Below are net spin moments per atom of 8 crystals that contain manganese, calculated with PBEsol using SIESTA. The crystal structures were relaxed beforehand with r2SCAN. Mean atomic masses come straight from the formulas, not from the calculations.

\begin{tabular}{lrr}
\hline
crystal & net moment per atom (μB) & mean atomic mass (u) \\
\hline
Mn3Ge (Cu3Au type) & 1.8 & 59 \\
MnS2 (Pa-3) & 0.3 & 40 \\
Sr3Mn2O5 (Immm) & 0.7 & 45 \\
NaVMnF6 (P4\_2nm) & 0.8 & 27 \\
MnFe2Co (P4mm) & 2.3 & 56 \\
KLiMnCl6 (P312) & 0.3 & 35 \\
Mn3Pb (Cu3Au type) & 2.8 & 93 \\
Mn3CdGe2 (P6/mmm) & 1.3 & 70 \\
\hline
\end{tabular}

As a rule, the entries with a larger net spin moment per atom are also those with a higher mean atomic mass. NaVMnF6 and MnS2 go against this: NaVMnF6 has the larger net spin moment per atom of the two (0.8 μB against 0.3 μB), yet its mean atomic mass is lower, 27 u against 40 u.